# A table of crystals of space group I-4m2 and their density, volume per atom and density of states near the Fermi level

Below are calculated density, volume per atom and density of states near the Fermi level for 16 crystals of space group I-4m2. The calculations used PBEsol and ran in Quantum ESPRESSO. The mean atomic mass is not a calculated result. It follows directly from each formula.

```
crystal    mean atomic mass (u)  density (g/cm³)  volume per atom (Å³)  DOS within 0.2 eV of the Fermi level (states/eV per atom)
FeCoPt2                  126.23           15.919                  13.2                                                        0.9
TiSeSN2                   37.38            4.416                  14.1                                                        0.6
NiCu2Ag                   73.41            9.860                  12.4                                                        0.5
GaSb2AsP2                 75.02            4.876                  25.5                                                        0.2
NbAl2Ir                   84.77            9.322                  15.1                                                        0.6
BaNbMnAs2                 87.00            6.642                  21.8                                                        0.5
CaMnFeP2                  42.56            5.009                  14.1                                                        0.9
AlCuAu2                  121.12           13.522                  14.9                                                        0.2
HfPdRuSi2                 88.43            9.720                  15.1                                                        0.4
InAg2IN2                  80.91            7.796                  17.2                                                        0.3
ZrPtRuSi2                 88.71            9.603                  15.3                                                        0.4
SiSn                      73.40            5.801                  21.0                                                        0.4
Ga2InBi2P                117.20            6.640                  29.3                                                        0.2
GaCu2IN2                  58.62            7.254                  13.4                                                        0.4
TiCoNiSi2                 44.33            5.894                  12.5                                                        0.8
Au4NCl                   139.56           12.988                  17.8                                                        0.2
```

- FeCoPt2 has the highest density in the table, at 15.919 g/cm³. TiSeSN2 has the lowest, at 4.416 g/cm³.
- As a rule, the mean atomic mass goes up with the density. It is a tendency, not a law.
- NiCu2Ag and Ga2InBi2P go against the trend. The density is 9.860 g/cm³ for NiCu2Ag and 6.640 g/cm³ for Ga2InBi2P. But the mean atomic mass is 73.41 u for NiCu2Ag and 117.20 u for Ga2InBi2P, so it is lower for NiCu2Ag.
- The volume per atom of Ga2InBi2P is 29.3 Å³. For NiCu2Ag it is 12.4 Å³. This is why Ga2InBi2P ends up less dense than NiCu2Ag, even though its atoms weigh more.
- The 3 crystals that contain phosphorus have a mean density of 5.508 g/cm³. The others average 9.134 g/cm³.